## Calculated gap between filled and empty levels and defect formation energy of sulfur vacancies

For 15 sulfur vacancies, the gap between filled and empty levels and defect formation energy were calculated with PBEsol using VASP and are given below.

```json
[
  {"crystal": "MgZn3HgS5", "crystal structure": "R3m", "defect": "S vacancy (next to 3 Hg and 1 Zn), cell of 29 atoms", "gap between filled and empty levels (eV)": 1.7, "defect formation energy (eV)": 0.954},
  {"crystal": "LiGaS2", "crystal structure": "P3m1", "defect": "S vacancy (next to 1 Ga and 3 Li), cell of 35 atoms", "gap between filled and empty levels (eV)": 1.0, "defect formation energy (eV)": 1.327},
  {"crystal": "Hf2SnS6", "crystal structure": "–", "defect": "S vacancy (next to 1 Hf and 2 Sn), sheet, cell of 26 atoms", "gap between filled and empty levels (eV)": 0.6, "defect formation energy (eV)": 1.582},
  {"crystal": "Ta4SeS3N4", "crystal structure": "I4mm", "defect": "S vacancy (next to 4 N, 4 S and 5 Ta), cell of 23 atoms", "gap between filled and empty levels (eV)": 0.0, "defect formation energy (eV)": 1.625},
  {"crystal": "Sn3Pb3Te2SeS3", "crystal structure": "Cm", "defect": "S vacancy (site 1 of 2), cell of 35 atoms", "gap between filled and empty levels (eV)": 0.1, "defect formation energy (eV)": 1.971},
  {"crystal": "In2Cu2SeS3", "crystal structure": "C2", "defect": "S vacancy (site 1 of 2), cell of 31 atoms", "gap between filled and empty levels (eV)": 0.4, "defect formation energy (eV)": 1.988},
  {"crystal": "Sn2Pb5Se3S4", "crystal structure": "Imm2", "defect": "S vacancy (site 4 of 4), cell of 27 atoms", "gap between filled and empty levels (eV)": 0.0, "defect formation energy (eV)": 2.143},
  {"crystal": "Ga2TeS2", "crystal structure": "I4_1md", "defect": "S vacancy, cell of 29 atoms", "gap between filled and empty levels (eV)": 1.5, "defect formation energy (eV)": 2.164},
  {"crystal": "Pb4Se3S", "crystal structure": "P4/mmm", "defect": "S vacancy, cell of 31 atoms", "gap between filled and empty levels (eV)": 0.0, "defect formation energy (eV)": 2.186},
  {"crystal": "B2CS", "crystal structure": "R3m", "defect": "S vacancy, cell of 27 atoms", "gap between filled and empty levels (eV)": 1.6, "defect formation energy (eV)": 2.479},
  {"crystal": "Cd5HgS6", "crystal structure": "P3m1", "defect": "S vacancy (site 2 of 6), cell of 35 atoms", "gap between filled and empty levels (eV)": 0.8, "defect formation energy (eV)": 2.636},
  {"crystal": "MgCd5Se3S3", "crystal structure": "Pm", "defect": "S vacancy (site 3 of 3), cell of 23 atoms", "gap between filled and empty levels (eV)": 1.3, "defect formation energy (eV)": 2.753},
  {"crystal": "W4SeS7", "crystal structure": "–", "defect": "S vacancy (site 2 of 3), sheet, cell of 35 atoms", "gap between filled and empty levels (eV)": 1.4, "defect formation energy (eV)": 3.054},
  {"crystal": "ZrHfS4", "crystal structure": "–", "defect": "S vacancy (next to 2 Hf and 1 Zr), sheet, cell of 35 atoms", "gap between filled and empty levels (eV)": 0.0, "defect formation energy (eV)": 3.085},
  {"crystal": "Mg2SeS", "crystal structure": "C2/m", "defect": "S vacancy, −2.4% biaxial strain in the (11-20) plane, cell of 71 atoms", "gap between filled and empty levels (eV)": 1.1, "defect formation energy (eV)": 4.113}
]
```

In this table, the gap between filled and empty levels and the defect formation energy show no clear relation. Of the crystals in the table, 3 contain lead. Their mean gap between filled and empty levels is 0.0 eV, while the others average 0.9 eV. Only neutral defects are considered, and their energies assume exchange of atoms with the pure elements.